# Table of formation energy, mean nearest-neighbour distance and density for crystals that contain scandium

The following 10 crystals that contain scandium were calculated with PET-OMat-S, using UPET. For each crystal the table shows the formation energy, mean nearest-neighbour distance and density.

```
crystal           structure  formation energy (eV/atom)  mean nearest-neighbour distance (Å)  density (g/cm³)
MgScGe2                Amm2                       −0.44                               2.7033              4.6
ScAlInN3               C2/c                       −0.86                               2.1376              5.7
K2ScAuCl6             Fm-3m                       −1.76                               2.7581              3.1
Sc3Al3Ga2In3BN12         P3                       −0.81                               1.9203              4.8
Sc2V2NiCu            P4/mmm                        0.01                               2.6819              5.5
ScTaSn2              Pmn2_1                       −0.07                               2.8398              8.7
MgSc2Se4             spinel                       −1.57                               2.6258              4.0
ScTa                  P-3m1                        0.23                               3.0186              9.1
ScZrGaAu              F-43m                       −0.56                               2.9483              8.5
ScAl2B2N5               R3m                       −0.94                               1.7250              3.3
```

The formation energy and the density tend to go together in this table: a higher formation energy usually comes with a higher density. MgScGe2 and ScAlInN3 go against this trend. MgScGe2 has the higher formation energy of the two (−0.44 eV/atom against −0.86 eV/atom), yet its density (4.6 g/cm³) is lower than that of ScAlInN3 (5.7 g/cm³).